### Data for films with (110) faces: density of states near the Fermi level, work function and surface energy

For each of 7 films with (110) faces, the table gives the density of states near the Fermi level, work function and surface energy as calculated with PBEsol in VASP.

\begin{tabular}{lrrrrr}
\hline
crystal & crystal structure & film & DOS within 0.2 eV of the Fermi level (states/eV per atom) & work function (eV) & surface energy (J/m²) \\
\hline
TiFeSb(110) & half-Heusler & 10.4 Å & 1.035 & 4.2 & 1.7 \\
WMoN(110) & Imma & 4.5 Å & 0.936 & 4.3 & 3.1 \\
Cs(110) & fcc & 8.1 Å & 1.190 & 2.0 & 0.1 \\
SrPdPtAs2(110) & P4/nmm & 6.6 Å & 0.673 & 4.0 & 0.9 \\
TaNb(110) & CsCl type & 7.0 Å & 1.176 & 4.8 & 2.4 \\
Ta5As4(110) & I4/m & 13.8 Å & 0.428 & 4.1 & 1.1 \\
Ti2Al3Co(110) & P4mm & 4.1 Å & 1.177 & 4.1 & 1.8 \\
\hline
\end{tabular}

A higher surface energy mostly goes with a larger work function in these crystals. Counter to this, WMoN(110) combines a higher surface energy than TaNb(110) (3.1 J/m² against 2.4 J/m²) with a smaller work function (4.3 eV against 4.8 eV). WMoN(110) has the highest surface energy in the table, 3.1 J/m². The lowest is that of Cs(110), 0.1 J/m².